Table of volume per atom and formation energy for crystals that contain hafnium

The table lists the volume per atom and formation energy of 9 crystals that contain hafnium, all calculated with PBE in GPAW 26.7.0.

| crystal | volume per atom (Å³) | formation energy (eV/atom) |
|---|---|---|
| HfSi5Ge2C4 (Pmm2) | 14.56 | 0.164 |
| HfGaHg (P-6m2) | 19.50 | −0.119 |
| HfSi7C8 (P3m1) | 11.21 | −0.159 |
| Zr2HfTiSi8 (Cm) | 16.16 | −0.602 |
| HfVSe4 (P4/mmm) | 21.95 | −0.656 |
| Hf2TeN (Pmm2) | 17.99 | −0.671 |
| ZrHfSi2 (P2_1/m) | 17.48 | −0.883 |
| Zr2HfTaN4 (P3m1) | 11.61 | −1.520 |
| Hf4CN3 (Pmmm) | 11.99 | −1.548 |

Sorting the crystals by formation energy did not bring the volumes per atom into any clear order. These calculations did not establish that all of the crystals can be made. Some of them have been described only on paper.